**Films with (001) faces and their calculated surface energy and mean nearest-neighbour distance**

We calculated the surface energy and mean nearest-neighbour distance of 10 films with (001) faces using PET-MAD-S 1.6+D3(BJ) as implemented in UPET, and the results are collected in the following table.

```
crystal	crystal structure	film	surface energy (J/m²)	mean nearest-neighbour distance (Å)
ZrHfO4(001)	P2_1	5.2 Å	3.036	1.98
ScN(001)	rock salt	9.0 Å	1.815	2.19
Al2SiO5(001)	Cmcm	9.1 Å	1.595	1.71
SrSi2(001)	P4_332	6.6 Å	1.001	2.64
PdPtSe2S2(001)	P2_1/c	8.4 Å	0.853	2.28
ZrS2(001)	P2_1/c	6.2 Å	0.793	2.43
Li2TiF6(001)	P4_2/mnm	4.5 Å	0.499	1.87
ThS2(001)	Pnma	4.3 Å	0.490	2.80
NaBr(001)	rock salt	8.9 Å	0.269	2.92
KHgSe(001)	C2/m	21.7 Å	0.260	2.92
```

In general, a larger mean nearest-neighbour distance goes along with a lower surface energy in this set. Not all pairs follow the trend. For SrSi2(001), the mean nearest-neighbour distance is larger than for Li2TiF6(001) (2.64 Å against 1.87 Å), while the surface energy of SrSi2(001) (1.001 J/m²) is higher than that of Li2TiF6(001) (0.499 J/m²).